Here are 7 point defects in crystals that contain tin. The columns show outward shift of the neighbours and defect formation energy. These are calculated values. The method is SevenNet-0, and the program is SevenNet.

<table>
<tr><th>crystal</th><th>crystal structure</th><th>defect</th><th>mean outward shift of neighbours (Å)</th><th>defect formation energy (eV)</th></tr>
<tr><td>SiGe2Sn</td><td>R3m</td><td>Ge vacancy (next to 1 Si and 3 Sn), cell of 27 atoms</td><td>-0.41</td><td>0.5</td></tr>
<tr><td>Nb3Sn</td><td>Pm-3n</td><td>Sn vacancy, cell of 31 atoms</td><td>-0.03</td><td>3.6</td></tr>
<tr><td>ZnSnO3</td><td>R32</td><td>Sn-on-Zn antisite, cell of 40 atoms</td><td>-0.01</td><td>1.0</td></tr>
<tr><td>Si3GeSn2N8</td><td>Pm</td><td>Ge-on-Si antisite (site 3 of 3), cell of 28 atoms</td><td>0.09</td><td>2.2</td></tr>
<tr><td>Si4SnC5</td><td>R3m</td><td>Si vacancy (site 2 of 4), cell of 39 atoms</td><td>0.17</td><td>8.5</td></tr>
<tr><td>Si5SnC6</td><td>R3</td><td>Si vacancy (site 3 of 3), cell of 23 atoms</td><td>0.18</td><td>8.0</td></tr>
<tr><td>Sn2SO3</td><td>R-3m</td><td>Sn vacancy (6-fold site), cell of 23 atoms</td><td>0.34</td><td>7.3</td></tr>
</table>

The outward shift of the neighbours and the defect formation energy tend to rise together. A larger outward shift of the neighbours usually comes with a higher defect formation energy. Some crystals may not follow. Not every pair fits. The Sn vacancy in Sn2SO3 has the larger outward shift of the neighbours, 0.34 Å compared with 0.17 Å for the Si vacancy in Si4SnC5. Its defect formation energy, 7.3 eV, is lower than the 8.5 eV of the Si vacancy in Si4SnC5. The Si vacancy in Si4SnC5 has the highest defect formation energy in the table, at 8.5 eV. The Ge vacancy in SiGe2Sn has the lowest, at 0.5 eV. Each defect is neutral. The energies assume that atoms go to or come from the pure elements.